Each row of the table is one of 15 point defects in crystals that contain caesium, and the columns give the gap between filled and empty levels and maximum atomic spin moment. These values were obtained by calculation with HSE06@PBE in GPAW. The structures used here were relaxed beforehand with r2SCAN, another method.

| crystal | crystal structure | defect | gap between filled and empty levels (eV) | max. spin moment of an atom (μB) |
|---|---|---|---|---|
| CsMgCl3 | P6_3/mmc | S-doped, cell of 30 atoms | 2.15 | 0.434 |
| CsCSN | Pnma | Ga-doped, cell of 32 atoms | 2.11 | 0.286 |
| CsO | Immm | N-doped, cell of 32 atoms | 2.01 | 0.238 |
| Cs2IF | P4/mbm | S-doped, cell of 32 atoms | 1.92 | 0.419 |
| Cs2NaYF6 | Fm-3m | 8.33% S | 1.80 | 0.446 |
| Cs2SiF6 | Fm-3m | Sb-doped, cell of 36 atoms | 1.54 | 0.269 |
| Cs2PtBr6 | Fm-3m | Br vacancy, cell of 35 atoms | 1.51 | 0.420 |
| Cs2PtC2 | P-3m1 | C vacancy, cell of 29 atoms | 1.47 | 0.338 |
| Cs3AlF6 | Fm-3m | Al vacancy, cell of 39 atoms | 1.40 | 0.302 |
| CsMgF3 | cubic perovskite | 12.5% In | 1.37 | 0.335 |
| CsCaH3 | cubic perovskite | H vacancy, cell of 39 atoms | 1.18 | 0.029 |
| CsAuO | I4/mmm | 25% F | 1.14 | 0.164 |
| CsSrCl3 | Cmcm | Cl vacancy (4-fold site), cell of 29 atoms | 0.94 | 0.029 |
| CsCdBr3 | P6_3/mmc | In-doped, cell of 30 atoms | 0.81 | 0.232 |
| CsCl | rock salt | Cl vacancy, cell of 31 atoms | 0.48 | 0.007 |

As a rough rule, crystals with a larger maximum atomic spin moment also tend to have a larger gap between filled and empty levels. The Br vacancy in Cs2PtBr6 and Ga-doped CsCSN run against this tendency. The Br vacancy in Cs2PtBr6 has the larger maximum atomic spin moment of the two (0.420 μB and 0.286 μB), while its gap between filled and empty levels is smaller (1.51 eV and 2.11 eV). Group the crystals by whether they contain fluorine. The 5 that do have a mean maximum atomic spin moment of 0.354 μB, the others one of 0.218 μB. Scanning the maximum atomic spin moment column, you will find the largest value for Cs2NaYF6 with 8.33% S, at 0.446 μB, and the smallest for the Cl vacancy in CsCl, at 0.007 μB.